VASP 6.6.1 was used to calculate the elastic constant C33, mean nearest-neighbour distance and elastic constant C11 of 6 crystals that contain aluminium with PBEsol, and the results were entered in the table.

| crystal | structure | C33 (GPa) | mean nearest-neighbour distance (Å) | C11 (GPa) |
|---|---|---|---|---|
| AlIn2Sb2P | P3m1 | 100.52 | 2.5902 | 81.5 |
| AlIn2N3 | I-4m2 | 202.83 | 2.0367 | 272.0 |
| Al2Ga3InN6 | P31m | 349.42 | 1.9307 | 329.4 |
| TiAlCo2 | P4/mmm | 270.49 | 2.4942 | 332.0 |
| LuYAl2O6 | R3 | 241.78 | 1.9959 | 332.1 |
| ScAl3O6 | R-3 | 306.08 | 1.8797 | 396.1 |

The mean nearest-neighbour distance ranged from 1.8797 Å for ScAl3O6 to 2.5902 Å for AlIn2Sb2P. A larger mean nearest-neighbour distance mostly went together with a lower elastic constant C33. Not every crystal followed this tendency. Al2Ga3InN6, with a mean nearest-neighbour distance of 1.9307 Å, had a larger mean nearest-neighbour distance than ScAl3O6 (1.8797 Å), yet its elastic constant C33 of 349.42 GPa was higher than the 306.08 GPa of ScAl3O6.